Elastic constant C12, density and elastic constant C44 of crystals that contain germanium

Here are 9 crystals that contain germanium. For each I give the elastic constant C12, density and elastic constant C44 as I calculated them at the MACE-MPA-0 level with MACE. Calculations of this kind do not tell us whether all of these crystals can actually be made, and some of them exist only on paper.

\begin{tabular}{lrrr}
\hline
crystal & C12 (GPa) & density (g/cm³) & C44 (GPa) \\
\hline
Os4GeSn3 (R3) & 138 & 14.693 & 68.2 \\
RuGe (CsCl type) & 167 & 10.420 & 63.8 \\
Si14GeC (P-42m) & 57 & 2.599 & 60.1 \\
CoNi3SiGe (P3m1) & 207 & 8.242 & 46.8 \\
TaPt4Ge (P-6m2) & 255 & 17.703 & 11.8 \\
GeSnPb7C7 (P3m1) & 62 & 8.961 & 5.1 \\
GePbC (P3m1) & 42 & 8.151 & 2.8 \\
MgCd2GeO4 (P3m1) & 72 & 5.328 & 2.5 \\
Pd2Si3Ge (Pn-3m) & 111 & 5.990 & 0.0 \\
\hline
\end{tabular}

As far as I can see, density and elastic constant C12 tend to rise together here. Compare Os4GeSn3 with CoNi3SiGe. The density of Os4GeSn3 is 14.693 g/cm³, that of CoNi3SiGe 8.242 g/cm³, but the elastic constant C12 of Os4GeSn3, 138 GPa, is lower than that of CoNi3SiGe, 207 GPa. TaPt4Ge comes out on top in density at 17.703 g/cm³, while Si14GeC sits at the bottom with 2.599 g/cm³. I averaged the density separately: 5.610 g/cm³ for the 3 crystals that contain silicon, and 10.876 g/cm³ for the rest.